For 7 single layers the net spin moment per atom, density of states near the Fermi level and mean nearest-neighbour distance were computed with PBE, using CP2K 2026.2, and the results are listed below.

| crystal | net moment per atom (μB) | DOS within 0.2 eV of the Fermi level (states/eV per atom) | mean nearest-neighbour distance (Å) |
|---|---|---|---|
| Fe2BiCl | 1.418 | 0.6 | 2.560 |
| Fe2AsCl | 1.242 | 0.5 | 2.456 |
| CrTe2 | 0.816 | 0.5 | 2.716 |
| CrSe2 | 0.725 | 0.7 | 2.501 |
| MnSe | 0.722 | 0.5 | 2.402 |
| CrS2 | 0.689 | 0.8 | 2.358 |
| CoSe | 0.222 | 0.9 | 2.320 |

The largest net spin moment per atom in the table belongs to Fe2BiCl (1.418 μB), and the smallest to CoSe (0.222 μB). Crystals with a larger mean nearest-neighbour distance tend to have a larger net spin moment per atom as well, though this is a tendency rather than a strict rule. An example that does not fit is CrTe2 against Fe2BiCl: 2.716 Å against 2.560 Å in mean nearest-neighbour distance, but 0.816 μB against 1.418 μB in net spin moment per atom, so the net spin moment per atom of CrTe2 is smaller.